## Change in volume per atom and distance to the site's neighbours for a set of selenium-doped crystals

Using tblite with GFN1-xTB, we calculated the change in volume per atom and distance to the site's neighbours of 19 selenium-doped crystals. Here are the numbers.

\begin{tabular}{lrrrr}
\hline
crystal & crystal structure & defect & change in volume (\%) & mean distance to neighbours (Å) \\
\hline
Ga3InAs4 & P3m1 & Se-doped, cell of 48 atoms & 1.219 & 2.58 \\
RuO2 & P4\_2/mnm & Se-doped, cell of 24 atoms & 6.472 & 2.32 \\
AlP & wurtzite & Se-doped, cell of 36 atoms & 2.168 & 2.54 \\
InP & zinc blende & Se-doped, cell of 32 atoms & 1.202 & 2.69 \\
Ti6CN5 & C2/m & Se-doped, cell of 24 atoms & 7.304 & 2.39 \\
Al6SbAsP4 & Cm & Se-doped, cell of 36 atoms & 1.751 & 2.52 \\
NbWMo2S8 & Pmm2 & Se-doped, cell of 24 atoms & 0.478 & 2.54 \\
Ti8C5 & R-3m & Se-doped, cell of 26 atoms & 5.864 & 2.40 \\
In2AsP & R3m & Se-doped, cell of 28 atoms & 1.225 & 2.68 \\
GaAlAs2 & I-4m2 & Se-doped, cell of 32 atoms & 1.931 & 2.52 \\
Al2Ga2SbAs3 & P-4m2 & Se-doped, cell of 32 atoms & 0.680 & 2.45 \\
Al5AsP4 & R3m & Se-doped, cell of 40 atoms & 2.032 & 2.51 \\
Al2AsP & R3m & Se-doped, +1.5\% biaxial strain in the (0001) plane, cell of 28 atoms & 0.824 & 2.53 \\
Si3N4 & I-43d & Se-doped, cell of 28 atoms & 5.271 & 2.28 \\
AlAs & wurtzite & Se-doped, cell of 36 atoms & 2.345 & 2.48 \\
Al4AsP3 & P-4m2 & Se-doped, +1.5\% biaxial strain in the (001) plane, cell of 32 atoms & 1.777 & 2.52 \\
B3AsN2 & P3m1 & Se-doped, cell of 24 atoms & 1.591 & 1.98 \\
Al2Ga2As3P & P-4m2 & Se-doped, cell of 32 atoms & 2.546 & 2.47 \\
InAs & Imm2 & Se-doped, +3\% biaxial strain in the (110) plane, cell of 32 atoms & -0.284 & 2.73 \\
\hline
\end{tabular}

As a rule of thumb for this table, the larger the distance to the site's neighbours, the smaller the change in volume per atom, although the trend is not strict. The trend does not hold for Se-doped AlP and Se-doped Al2Ga2SbAs3. The distance to the site's neighbours is 2.54 Å for Se-doped AlP and 2.45 Å for Se-doped Al2Ga2SbAs3, while the change in volume per atom is 2.168 % for Se-doped AlP, which is larger than the 0.680 % of Se-doped Al2Ga2SbAs3.